Calculations with r2SCAN in VASP provide the maximum gap near the Fermi level and defect formation energy of 9 point defects in crystals that contain sulfur, which are given in the table below.

| crystal | crystal structure | defect | max. gap near the Fermi level (eV) | defect formation energy (eV) |
|---|---|---|---|---|
| Ge3SnSe3S | R3m | Ge vacancy (next to 3 S and 3 Se), cell of 31 atoms | 0.5 | 0.26 |
| ZnHgTeS | P3m1 | Te vacancy, cell of 35 atoms | 0.6 | 1.83 |
| RuS2 | Pa-3 | Ru vacancy, cell of 23 atoms | 0.8 | 3.70 |
| CdHgS2 | R3m | S vacancy (next to 1 Cd and 3 Hg), cell of 27 atoms | 1.3 | 1.70 |
| Na3AgS2 | Ibam | S vacancy, cell of 23 atoms | 1.5 | 3.76 |
| ZnCd5S6 | P3m1 | S vacancy (site 3 of 6), cell of 47 atoms | 1.5 | 3.10 |
| MgCd5S6 | P3m1 | Cd vacancy (site 3 of 5), cell of 47 atoms | 1.6 | 4.53 |
| SnPS3 | Pc | S vacancy (site 1 of 6), cell of 39 atoms | 2.3 | 1.27 |
| Mg4TeSe2S | Cm | S-on-Te antisite, cell of 32 atoms | 2.8 | -1.18 |

Sorting the crystals by defect formation energy gives no recognizable order in the maximum gap near the Fermi level. The S-on-Te antisite in Mg4TeSe2S shows the largest maximum gap near the Fermi level in the table (2.8 eV), while the smallest belongs to the Ge vacancy in Ge3SnSe3S (0.5 eV).

Only neutral defects are treated, and the exchange of atoms is taken with respect to the pure elements.